Computed band gaps for a set of crystals of space group I-42d that contain arsenic

Listed below are 6 crystals of space group I-42d that contain arsenic together with their band gaps, as calculated with r2SCAN+rVV10 in VASP 6.6.1. The crystal structures had been relaxed beforehand with r2SCAN. The mean atomic mass is not a result of the calculations. It follows directly from the chemical formula.

| crystal | band gap (eV) | mean atomic mass (u) |
|---|---|---|
| ZnGeAs2 | 0.580 | 72.0 |
| BeSnAs2 | 0.964 | 69.4 |
| ZnSiAs2 | 1.381 | 60.8 |
| BeGeAs2 | 0.882 | 57.9 |
| MgSiAs2 | 1.474 | 50.6 |
| BSi2As | 0.235 | 35.5 |

No clear connection between the mean atomic mass and the band gap emerges from these data. The band gap is largest for MgSiAs2 (1.474 eV) and smallest for BSi2As (0.235 eV).